# Calculated basal-plane product of resistivity and mean free path and basal-plane Drude plasma energy of crystals that contain aluminium

With PBEsol in FLEUR, the basal-plane product of resistivity and mean free path and basal-plane Drude plasma energy were calculated for 6 crystals that contain aluminium. The table collects the results. Of the listed quantities, only the mean atomic mass is not a calculated result, since the formula fixes it.

```
crystal  structure  basal-plane product of resistivity and mean free path (×10⁻¹⁶ Ω m²)  basal-plane Drude plasma energy (eV)  mean atomic mass (u)
TaAl        P4/mmm                                                                16.14                                   4.7                   104
TiAl        P4/mmm                                                                 8.06                                   5.1                    37
AlAg       WC type                                                                12.87                                   6.7                    67
AlAg          R-3m                                                                 7.42                                   8.5                    67
AlCu          R-3m                                                                 6.65                                   8.7                    45
AlPb        P4/mmm                                                                 6.50                                  10.6                   117
```

Across the table, a smaller basal-plane product of resistivity and mean free path is mostly found in crystals whose basal-plane Drude plasma energy is higher. One exception is AlAg (WC type): its basal-plane Drude plasma energy is higher than that of TiAl (6.7 eV against 5.1 eV), yet its basal-plane product of resistivity and mean free path is larger, at 12.87 ×10⁻¹⁶ Ω m² against 8.06 ×10⁻¹⁶ Ω m². Of all entries, TaAl has the largest basal-plane product of resistivity and mean free path (16.14 ×10⁻¹⁶ Ω m²) and AlPb the smallest (6.50 ×10⁻¹⁶ Ω m²).